Computed band gap on the k-point mesh and net spin moment per atom of selected crystals of space group P1

Values of band gap on the k-point mesh and net spin moment per atom were computed with r2SCAN in VASP for 14 crystals of space group P1. They are listed below. The crystal structures had been relaxed with PBE+U before these calculations. A gap below 0.1 eV counts as zero. The mean atomic mass given in the table is obtained from the formula, not from the calculations.

| crystal | gap on the k-point mesh (eV) | mean atomic mass (u) | net moment per atom (μB) |
|---|---|---|---|
| KV4Mn3O12 | 0.00 | 30 | 0.90 |
| V2Fe7Pb4O17 | 0.00 | 53 | 0.20 |
| Li3YV4O12 | 0.00 | 25 | 0.10 |
| V2Fe2O3F9 | 0.00 | 27 | 0.06 |
| Ca4Mn2Fe7O17 | 0.00 | 31 | 0.53 |
| Ca5V3Fe2O14 | 0.32 | 29 | 0.04 |
| SrTi2V2O9 | 0.32 | 31 | 0.14 |
| Li3Mn3AgO6 | 0.45 | 30 | 0.00 |
| CaFe2As2O8 | 0.56 | 33 | 0.62 |
| Mn4Sn2Sb2O13 | 0.65 | 43 | 0.00 |
| K2Cr2B2O7 | 0.83 | 24 | 0.46 |
| Ba2NiSn2O7 | 0.92 | 57 | 0.17 |
| RbZn3CoF9 | 1.84 | 37 | 0.21 |
| Cr4B6O15 | 2.97 | 21 | 0.00 |

Comparing the net spin moment per atom with the mean atomic mass for these crystals gives no clear relation.